The volume per atom and formation energy of 9 crystals that contain strontium are given in the table below. None of these values is measured: each was calculated with PBE+D3(BJ) in VASP.

```
crystal	volume per atom (Å³)	formation energy (eV/atom)
SrPbPI (Pmm2)	43.21	-0.6770
SrCa2PbO (P4/mmm)	23.97	-1.5897
Sr3GaN3 (P6_3/m)	18.98	-0.7531
Sr3Fe2I2O5 (I4/mmm)	18.13	-2.0727
SrSnO3 (P6_3mc)	16.56	-2.1240
Sr3Fe2Br2O5 (I4/mmm)	16.40	-2.1784
SrCaH4 (P4/mmm)	14.53	-0.5748
Sr2CaCu2Sb2O8 (I4/mmm)	14.14	-1.7116
SrO10 (P4/mcc)	12.89	-0.4614
```

I could not find a clear connection between the volume per atom and the formation energy in these results. Of the crystals in the table, SrO10 has the highest formation energy (−0.4614 eV/atom) and Sr3Fe2Br2O5 has the lowest formation energy (−2.1784 eV/atom).